Crystals of space group P-1: band gap and formation energy

Calculations with r2SCAN, run in GPAW, supplied the band gap and formation energy of the 11 crystals of space group P-1 collected in the table below. The mean atomic mass shown alongside follows from the formula alone and is not a calculated result.

```
crystal     band gap (eV)  mean atomic mass (u)  formation energy (eV/atom)
NaLiY2S4             2.36                 42.00                      −2.140
Zr7N4O8              3.07                 43.29                      −3.045
AlCuPt2F12           0.79                 44.29                      −2.068
ZrHfGe2O8            3.22                 45.25                      −2.696
AlAgPt2F12           1.66                 47.06                      −2.037
TaV3B4               0.00                 47.13                      −0.849
AlAuPt2F12           1.16                 52.63                      −1.921
Zr7As4O8             0.49                 56.12                      −2.531
Sr2ZrHfP4            0.00                 71.11                      −1.241
PdPtAs4              0.63                100.20                      −0.389
WSnTe2Se2            0.00                119.28                      −0.183
```

- Of all the crystals listed, WSnTe2Se2 has the highest formation energy, namely −0.183 eV/atom, and Zr7N4O8 the lowest, namely −3.045 eV/atom.
- In most cases, the crystals with the higher formation energy turn out to be the ones with the smaller band gap.
- The comparison between AlAgPt2F12 and Zr7As4O8 breaks the pattern. The formation energy is −2.037 eV/atom for AlAgPt2F12 and −2.531 eV/atom for Zr7As4O8, but the band gap of AlAgPt2F12, 1.66 eV, is larger than the 0.49 eV found for Zr7As4O8.
- Also at odds with the trend are PdPtAs4 and Sr2ZrHfP4. The formation energy of PdPtAs4 is higher (−0.389 eV/atom against −1.241 eV/atom for Sr2ZrHfP4), and yet Sr2ZrHfP4 shows a band gap of 0.00 eV while that of PdPtAs4 is 0.63 eV, so it is PdPtAs4 whose band gap is larger.